# Calculated minimum direct gaps for crystals of space group P3m1

Using ABINIT with G0W0@PBE, we computed the minimum direct gaps of 8 crystals of space group P3m1. The table gives the values. Before these calculations, all structures had already been relaxed with PBEsol. The column for mean atomic mass came from the formula alone, not from the calculations.

```json
[
  {"crystal": "GaAlN2", "mean atomic mass (u)": 31, "minimum direct gap (eV)": 4.10},
  {"crystal": "MgGeN2", "mean atomic mass (u)": 31, "minimum direct gap (eV)": 1.00},
  {"crystal": "GaAlP2", "mean atomic mass (u)": 40, "minimum direct gap (eV)": 2.43},
  {"crystal": "Al2InP3", "mean atomic mass (u)": 44, "minimum direct gap (eV)": 2.67},
  {"crystal": "Zn3SeS2", "mean atomic mass (u)": 57, "minimum direct gap (eV)": 2.41},
  {"crystal": "GaAlAs2", "mean atomic mass (u)": 62, "minimum direct gap (eV)": 1.31},
  {"crystal": "GaAlSb2", "mean atomic mass (u)": 85, "minimum direct gap (eV)": 0.64},
  {"crystal": "MgHgSe2", "mean atomic mass (u)": 96, "minimum direct gap (eV)": 0.69}
]
```

The minimum direct gap ranged from 0.64 eV for GaAlSb2 to 4.10 eV for GaAlN2. Crystals with a larger minimum direct gap mostly had a lower mean atomic mass, though not in every case. Comparing Al2InP3 with MgGeN2 gave an exception. Al2InP3 had a larger minimum direct gap, 2.67 eV against 1.00 eV, and still a mean atomic mass that was higher, 44 u against 31 u.